Crystals that contain hafnium: bulk modulus, longitudinal speed of sound, maximum zone-centre phonon frequency without LO shift and density

Calculated bulk modulus, longitudinal speed of sound, maximum zone-centre phonon frequency without LO shift and density are tabulated for 19 crystals that contain hafnium. Calculations were done with MACE-MPA-0 in MACE 0.3.16.

| crystal | structure | bulk modulus (GPa) | longitudinal speed of sound (km/s) | max. phonon at Γ, no LO shift (cm⁻¹) | density (g/cm³) |
|---|---|---|---|---|---|
| MgHfB2O6 | R-3 | 133 | 6.68 | 1189 | 5.3 |
| ZrHfTiS6 | P3m1 | 94 | 5.57 | 330 | 5.3 |
| BaHfS3 | cubic perovskite | 69 | 4.66 | 299 | 5.5 |
| ZrHf2Sn3N8 | P1 | 75 | 3.86 | 697 | 7.0 |
| Hf2SiGeO8 | Cmm2 | 208 | 6.91 | 829 | 7.6 |
| KHf2BiO6 | Amm2 | 135 | 5.34 | 751 | 8.0 |
| HfVO4 | R-3m | 260 | 6.86 | 559 | 8.1 |
| Hf2CoNi3Si4 | C222 | 167 | 5.66 | 479 | 8.6 |
| HfV2Co2 | I4/mmm | 142 | 4.54 | 253 | 9.2 |
| HfVCN | P4/mmm | 244 | 6.84 | 584 | 9.8 |
| Hf2AlC | Imm2 | 130 | 4.61 | 358 | 10.5 |
| HfNiGe | P4/nmm | 148 | 4.70 | 226 | 10.9 |
| HfRuN | P3m1 | 143 | 4.11 | 283 | 12.2 |
| Hf5TiN6 | C2/m | 277 | 6.05 | 491 | 12.5 |
| ZrHf2WN4 | P3m1 | 247 | 5.77 | 557 | 12.5 |
| Hf5CrN6 | P4/mmm | 269 | 5.77 | 582 | 12.6 |
| Hf6CO | P312 | 144 | 4.20 | 451 | 12.9 |
| HfTa2C3 | P-3m1 | 353 | 6.89 | 636 | 13.8 |
| HfWCN | R3m | 280 | 5.45 | 554 | 14.6 |

The highest bulk modulus is found for HfTa2C3 (353 GPa), the lowest for BaHfS3 (69 GPa). A higher bulk modulus mostly goes with a higher density here. Against this trend, the density of Hf2SiGeO8 (7.6 g/cm³) is lower than that of Hf2AlC (10.5 g/cm³), even though the bulk modulus of Hf2SiGeO8 (208 GPa) is higher than that of Hf2AlC (130 GPa).